I calculated the formation energy, shear modulus, Fermi velocity and density of states near the Fermi level of 9 crystals of two elements with r2SCAN, using the unnamed plane-wave code, and the values are collected in the table below.

```
crystal   structure  formation energy (eV/atom)  shear modulus (GPa)  mean Fermi velocity (×10⁵ m/s)  DOS within 0.2 eV of the Fermi level (states/eV per atom)
Ti3Au    Cu3Au type                      -0.265                   23                             2.0                                                        1.5
ThP       CsCl type                      -1.311                   40                             5.2                                                        0.7
PaN        wurtzite                      -1.276                   42                             2.0                                                        1.2
TiAl3          Pmm2                      -0.266                   69                             4.7                                                        0.6
NbPt3    Cu3Au type                      -0.555                   78                             2.6                                                        1.3
TaAs2        I4/mmm                      -0.234                   87                             9.3                                                        0.4
NiRu3         P-6m2                       0.084                  152                             4.4                                                        0.9
HfN       rock salt                      -1.880                  165                            11.1                                                        0.3
NbB2         P6/mmm                      -0.756                  212                             8.5                                                        0.3
```

I get the highest shear modulus for NbB2 (212 GPa) and the lowest shear modulus for Ti3Au (23 GPa). I see a general trend: a higher density of states near the Fermi level usually comes with a lower shear modulus. An exception I noticed is NbPt3: its density of states near the Fermi level of 1.3 states/eV per atom is above the 0.7 states/eV per atom of ThP, but its shear modulus, 78 GPa, is higher than the 40 GPa I get for ThP.